Table of longitudinal speed of sound, transverse speed of sound and elastic constant C13 for crystals that contain chromium

Listed are 12 crystals that contain chromium with their longitudinal speed of sound, transverse speed of sound and elastic constant C13, all computed at the MACE-MPA-0 level in MACE.

```
crystal	longitudinal speed of sound (km/s)	transverse speed of sound (km/s)	C13 (GPa)
Ti2CrCN2 (P3m1)	9.07	5.3	156.64
CrSi2 (P6_422)	8.81	5.2	136.02
CrMo3C2N2 (P-3m1)	8.45	4.4	270.60
CrMoCN (P3m1)	8.33	4.3	258.94
TaCrMo2N4 (P-6m2)	7.61	4.0	247.43
CrWMoN3 (P3m1)	7.47	3.9	227.51
CrW2MoN4 (P-3m1)	7.32	3.9	256.02
TaCr4CN4 (P3m1)	6.97	3.7	177.32
Cr3FeO6 (R3)	6.96	4.0	85.36
NbCr3N4 (P4/mmm)	6.02	2.8	70.45
Hf5CrN6 (P4/mmm)	5.77	3.0	166.89
LiCrAsBr (P3m1)	3.86	2.1	22.78
```

The transverse speed of sound mostly follows the longitudinal speed of sound, being higher in crystals whose longitudinal speed of sound is higher. Against this, CrWMoN3 has a higher longitudinal speed of sound than Cr3FeO6 (7.47 km/s against 6.96 km/s) but a lower transverse speed of sound (3.9 km/s against 4.0 km/s). Some of these crystals exist only on paper, and calculations of this kind do not show whether all of them can be made.